# Minimum direct gaps computed for crystals of space group P4/nmm that contain fluorine

For 8 crystals of space group P4/nmm that contain fluorine, minimum direct gaps were computed at the HSE06@PBE level with GPAW, as listed below. The crystal structures had been relaxed with PBE before these calculations. Unlike the other columns, mean atomic mass follows directly from the formula.

| crystal | minimum direct gap (eV) | mean atomic mass (u) |
|---|---|---|
| PClF4 | 4.291 | 23.7 |
| SrClF | 7.329 | 47.4 |
| SrAgOF | 1.538 | 57.6 |
| BaClF | 6.868 | 63.9 |
| SrAgSeF | 1.976 | 73.4 |
| Ag2BrF | 3.004 | 78.7 |
| BaBrF | 6.044 | 78.7 |
| BaIF | 5.004 | 94.4 |

Of all entries, SrClF reaches the largest minimum direct gap (7.329 eV), while SrAgOF has the smallest (1.538 eV). The mean atomic mass and the minimum direct gap do not follow each other in any clear way here. Averaged over the 3 crystals that contain silver, the minimum direct gap is 2.173 eV. The remaining entries average 5.907 eV.